For 6 films that contain hafnium, the surface energy and mean nearest-neighbour distance given here were obtained from SevenNet-0 calculations carried out with SevenNet.

```
crystal	crystal structure	film	surface energy (J/m²)	mean nearest-neighbour distance (Å)
SrHfO3(100)	I4/mcm	5.7 Å	1.0	2.092
HfMoSi(001)	Pnma	4.1 Å	2.3	2.565
ZrHfN(100)	Cmmm	7.5 Å	1.6	2.209
HfO2(001)	Pbca	10.1 Å	1.5	2.046
Hf5NbN6(100)	C2/m	9.5 Å	2.2	2.154
Hf2TiC3(110)	I4/mmm	9.1 Å	1.7	2.206
```

Among the entries, HfMoSi(001) has the largest mean nearest-neighbour distance at 2.565 Å, while HfO2(001) has the smallest, at 2.046 Å. The mean nearest-neighbour distance and the surface energy tend to rise together: where the mean nearest-neighbour distance is larger, the surface energy is mostly higher too. ZrHfN(100) and Hf5NbN6(100) go against this: ZrHfN(100) has the larger mean nearest-neighbour distance of the two (2.209 Å against 2.154 Å), yet its surface energy is lower (1.6 J/m² against 2.2 J/m²).